This table covers 14 films that contain antimony. For each crystal it gives surface energy, band gap, electron affinity and ionisation energy. The values come from PBEsol calculations run in Quantum ESPRESSO.

| crystal | crystal structure | film | surface energy (J/m²) | band gap (eV) | electron affinity (eV) | ionisation energy (eV) |
|---|---|---|---|---|---|---|
| Li2TaSbO6(11-20) | R-3 | 10.3 Å | 1.4 | 2.34 | 4.82 | 7.2 |
| SrSb2O6(10-11) | P-31m | 14.0 Å | 0.9 | 2.22 | 4.62 | 6.8 |
| Al5SbAs2P2(010) | Imm2 | 4.0 Å | 0.7 | 1.21 | 3.72 | 4.9 |
| AlInSbP(11-20) | P3m1 | 6.4 Å | 0.6 | 0.72 | 4.43 | 5.2 |
| Ga2In2SbAs3(11-20) | R3m | 6.4 Å | 0.6 | 0.23 | 4.65 | 4.9 |
| Al4GaSb2P3(11-20) | R3m | 4.1 Å | 0.6 | 1.66 | 3.85 | 5.5 |
| GaIn2SbAs2(100) | Imm2 | 8.6 Å | 0.5 | 0.94 | 3.92 | 4.9 |
| AlIn4Sb5(11-20) | R3m | 9.1 Å | 0.5 | 0.73 | 3.93 | 4.7 |
| GaIn4Sb3As2(11-20) | R3m | 8.9 Å | 0.4 | 0.78 | 3.91 | 4.7 |
| Ga4InSb5(11-20) | R3m | 4.4 Å | 0.4 | 0.95 | 3.89 | 4.8 |
| NaZnSb(100) | P4/nmm | 4.4 Å | 0.4 | 0.39 | 2.96 | 3.4 |
| In5Sb2As3(11-20) | R3m | 4.4 Å | 0.4 | 1.30 | 3.68 | 5.0 |
| InBSbN(11-20) | P3m1 | 3.6 Å | 0.3 | 0.70 | 3.86 | 4.6 |
| GaInSbN(11-20) | R3m | 3.9 Å | 0.3 | 1.46 | 3.65 | 5.1 |

The ionisation energy and the band gap mostly rise together. Where the ionisation energy is higher, the band gap is usually larger too. Compare AlInSbP(11-20) with Al5SbAs2P2(010). The ionisation energy is 5.2 eV for AlInSbP(11-20) and 4.9 eV for Al5SbAs2P2(010), so it is higher for AlInSbP(11-20). The band gap is 0.72 eV for AlInSbP(11-20) and 1.21 eV for Al5SbAs2P2(010), which is smaller for AlInSbP(11-20). Of the crystals in the table, 9 contain indium. Their mean band gap is 0.87 eV. For the rest the mean is 1.56 eV.